Computed distance to the site's neighbours, density of states near the Fermi level and change in volume per atom for a set of point defects in crystals that contain chromium

We calculated the distance to the site's neighbours, density of states near the Fermi level and change in volume per atom of 7 point defects in crystals that contain chromium with PBEsol, using Quantum ESPRESSO 7.5, and collect the results in the table below.

\begin{tabular}{lrrrrr}
\hline
crystal & crystal structure & defect & mean distance to neighbours (Å) & DOS within 0.4 eV of the Fermi level (states/eV per atom) & change in volume (\%) \\
\hline
Cr4AlGaC2 & P-6m2 & Cd-doped, cell of 32 atoms & 2.7758 & 0.9 & 1.5 \\
CrB & Cmcm & O-doped, cell of 24 atoms & 1.8709 & 0.7 & 1.3 \\
Cr & bcc & 6.25\% Ti & 2.4834 & 0.6 & 1.9 \\
TiCrP & P-62m & 11.1\% As & 2.3531 & 0.6 & 1.4 \\
Ta3CrMo2N6 & P3m1 & 16.7\% O & 2.2752 & 0.5 & 0.5 \\
NbCrN & P4/nmm & Sb-doped, cell of 24 atoms & 2.3587 & 0.5 & 2.4 \\
CrW2MoC4 & Pmm2 & 12.5\% Re & 2.1688 & 0.2 & -0.4 \\
\hline
\end{tabular}

Among the crystals considered, Sb-doped NbCrN has the largest change in volume per atom (2.4 %), whereas CrW2MoC4 with 12.5% Re has the smallest change in volume per atom (-0.4 %). In general, the distance to the site's neighbours increases with the change in volume per atom, so that a larger change in volume per atom mostly goes along with a larger distance to the site's neighbours. This trend is not without exceptions. Sb-doped NbCrN has a larger change in volume per atom than Cd-doped Cr4AlGaC2 (2.4 % against 1.5 %), yet its distance to the site's neighbours is smaller (2.3587 Å against 2.7758 Å).